The table below lists the density of states near the Fermi level and mean nearest-neighbour distance of 15 films with (111) faces, all calculated with PBEsol in GPAW 26.7.0.

```
crystal      crystal structure                     film  DOS within 0.2 eV of the Fermi level (states/eV per atom)  mean nearest-neighbour distance (Å)
Pt(111)                    fcc                    9.0 Å                                                      1.845                                 2.76
ZrTa(111)                    –  10 Å, Ta at the surface                                                      1.761                                 2.92
Sc3Al(111)          Cu3Au type                    5.1 Å                                                      1.645                                 2.93
FeAg(111)                    –   9 Å, Fe at the surface                                                      1.345                                 2.71
Ni2Cu3(111)                  –  10 Å, Ni at the surface                                                      1.002                                 2.48
Co(111)                      –   8 Å, Co at the surface                                                      0.768                                 2.40
CoSi2(111)            fluorite                   15.4 Å                                                      0.470                                 2.29
Al(111)                    fcc                   11.6 Å                                                      0.428                                 2.84
Ga2Au(111)                   –  10 Å, Ga at the surface                                                      0.423                                 2.63
LiZn(111)                Fd-3m                   14.0 Å                                                      0.402                                 2.57
In2Pt(111)                   –  15 Å, In at the surface                                                      0.391                                 2.75
InAg3(111)          Cu3Au type                    9.6 Å                                                      0.390                                 2.90
Cd(111)                    fcc                   12.6 Å                                                      0.356                                 3.08
Au(111)                    fcc                   18.8 Å                                                      0.298                                 2.89
Cu3Ag(111)          Cu3Au type                    8.6 Å                                                      0.268                                 2.57
```

Of all the crystals listed, Pt(111) has the highest density of states near the Fermi level (1.845 states/eV per atom) and Cu3Ag(111) the lowest (0.268 states/eV per atom). Knowing the mean nearest-neighbour distance of a crystal in this table tells us little about its density of states near the Fermi level. Compare ZrTa(111) with InAg3(111). The mean nearest-neighbour distance is almost equal (2.92 Å against 2.90 Å), while the density of states near the Fermi level is 1.761 states/eV per atom for the one and 0.390 states/eV per atom for the other.